### Calculated minimum direct gap, ionisation energy and mean nearest-neighbour distance of sheets that contain cadmium

This table contains 16 sheets that contain cadmium and their minimum direct gap, ionisation energy and mean nearest-neighbour distance, each calculated with PBE+D3(BJ) in VASP.

```
crystal                      form  minimum direct gap (eV)  ionisation energy (eV)  mean nearest-neighbour distance (Å)
CdGeBr6              single layer                    1.497                    6.94                               2.5529
CdSbSe3              single layer                    0.895                    5.71                               2.5811
CdGeI4                   2 layers                    2.371                    5.85                               3.0030
CdBr2                    3 layers                    2.949                    7.20                               2.7995
CdI2          parallel, I over Cd                    2.404                    6.25                               3.0028
HfCdCl6              single layer                    3.773                    7.96                               2.4870
Cd2AsI               single layer                    0.343                    4.21                               2.6902
MgCd2Cl6             single layer                    4.199                    7.98                               2.5517
CdCl2     turned 180°, Cl over Cl                    3.802                    7.97                               2.6568
In2Cd2O5                 2 layers                    0.787                    7.65                               2.2493
CdI2O6               single layer                    3.499                    6.42                               1.8951
Sc2CdSe4     parallel, Se over Se                    1.403                    5.43                               2.5541
CdF2        turned 180°, F over F                    3.618                    8.85                               2.2794
CdGeCl6              single layer                    2.622                    7.71                               2.3709
Cd2HgCl6                 2 layers                    2.742                    7.67                               2.6622
CdBiClO2                 2 layers                    3.064                    7.07                               2.2432
```

The ionisation energy is mostly higher where the minimum direct gap is larger, though not in every case. CdI2 and In2Cd2O5 run against this tendency: CdI2 has the larger minimum direct gap (2.404 eV against 0.787 eV), yet its ionisation energy is lower (6.25 eV against 7.65 eV). For the 4 crystals that contain iodine, the mean ionisation energy is 5.68 eV. For the remaining crystals it is 7.34 eV. Of the crystals listed, CdF2 has the highest ionisation energy (8.85 eV) and Cd2AsI the lowest ionisation energy (4.21 eV).